**Films with (110) faces that contain oxygen, surface energy and mean nearest-neighbour distance**

Below are the surface energy and mean nearest-neighbour distance for 18 films with (110) faces that contain oxygen. I computed every value with SevenNet-0 in SevenNet.

| crystal | crystal structure | film | surface energy (J/m²) | mean nearest-neighbour distance (Å) |
|---|---|---|---|---|
| NbBO4(110) | I4_1/amd | 8.9 Å | 1.2 | 1.58 |
| Al2O3(110) | C2/m | 8.6 Å | 1.7 | 1.77 |
| GeO2(110) | I-42d | 7.2 Å | 1.3 | 1.72 |
| Mg2V2O7(110) | C2/m | 15.1 Å | 0.5 | 1.80 |
| TaBiO4(110) | I4_1/amd | 5.3 Å | 0.5 | 1.93 |
| MgO(110) | rock salt | 19.3 Å | 2.1 | 2.09 |
| In2Si2O7(110) | C2/m | 15.6 Å | 0.7 | 1.73 |
| SnO2(110) | I-42d | 10.3 Å | 0.3 | 1.99 |
| BiVO4(110) | I4_1/amd | 5.2 Å | 0.4 | 1.83 |
| TiO2(110) | I4_1/amd | 5.3 Å | 0.9 | 1.83 |
| RuO2(110) | Pa-3 | 6.8 Å | 1.5 | 1.91 |
| NbO(110) | Pm-3m | 7.9 Å | 1.6 | 2.08 |
| La2YCu3O6(110) | C2/m | 10.8 Å | 0.6 | 1.93 |
| HfSiO4(110) | I4_1/amd | 4.7 Å | 1.2 | 1.73 |
| ThSiO4(110) | I4_1/amd | 10.1 Å | 1.1 | 1.77 |
| Sc2Si2O7(110) | C2/m | 10.3 Å | 0.9 | 1.72 |
| Zn2SiO4(110) | I-42d | 7.5 Å | 0.8 | 1.72 |
| MgCO3(110) | Pnma | 9.4 Å | 0.6 | 1.44 |

I get the smallest mean nearest-neighbour distance for MgCO3(110) (1.44 Å) and the largest mean nearest-neighbour distance for MgO(110) (2.09 Å). The mean nearest-neighbour distance does not follow the surface energy in any obvious way here.